This screening covers 7 films with (110) faces that contain antimony. For each crystal, the band gap and ionisation energy were computed at the HSE06 level using VASP. The crystal structures were relaxed beforehand with PBEsol.

```
crystal            crystal structure                     film  band gap (eV)  ionisation energy (eV)
Al3Sb2P(110)                  Cmc2_1                   12.5 Å          1.868                    5.57
AlSb(110)                zinc blende                   10.9 Å          1.097                    5.28
ScPdSb(110)             half-Heusler                   11.1 Å          0.256                    3.95
GaSb(110)                          –   9 Å, Sb at the surface          1.183                    4.89
Ti2Rh2SbAs(110)                    –   8 Å, Sb at the surface          0.433                    4.42
Ga2SbAs(110)                       –   9 Å, As at the surface          1.248                    5.08
Be5Sn5Sb6As4(110)                  –  11 Å, As at the surface          0.475                    5.01
```

Sorting by band gap roughly sorts the crystals by ionisation energy as well. Where the band gap is larger, the ionisation energy is usually higher. The trend does not hold for GaSb(110) and AlSb(110). GaSb(110) has a larger band gap than AlSb(110) (1.183 eV and 1.097 eV). Its ionisation energy of 4.89 eV is still lower than the 5.28 eV of AlSb(110). The band gap of Al3Sb2P(110) is the largest in this set, at 1.868 eV. At the other end, ScPdSb(110) has a band gap of 0.256 eV.